### Minimum direct gaps in a set of crystals with the wurtzite structure

Below are minimum direct gaps for 6 crystals with the wurtzite structure. They come from calculations with rev-vdW-DF2, carried out in VASP 6.6.1. Structural relaxation was done beforehand with PBE. The mean atomic mass needs no calculation, since it follows from the formula of each crystal.

<table>
<tr><th>crystal</th><th>minimum direct gap (eV)</th><th>mean atomic mass (u)</th></tr>
<tr><td>SiC</td><td>3.962</td><td>20.05</td></tr>
<tr><td>ZnTe</td><td>1.015</td><td>96.49</td></tr>
<tr><td>BP</td><td>2.783</td><td>20.89</td></tr>
<tr><td>InP</td><td>0.368</td><td>72.90</td></tr>
<tr><td>GaP</td><td>1.225</td><td>50.35</td></tr>
<tr><td>AlP</td><td>2.355</td><td>28.98</td></tr>
</table>

On the whole, the minimum direct gap falls as the mean atomic mass rises: where the mean atomic mass is higher, the minimum direct gap is mostly smaller. Compare ZnTe and InP: mean atomic mass 96.49 u and 72.90 u, minimum direct gap 1.015 eV and 0.368 eV. Here the crystal with the higher mean atomic mass has the larger minimum direct gap, against the trend. For BP 2.783 eV, AlP 2.355 eV, GaP 1.225 eV, InP 0.368 eV, only one element changes, moving down a group, and the minimum direct gap falls throughout. The minimum direct gap is largest for SiC, with 3.962 eV, and smallest for InP, with 0.368 eV.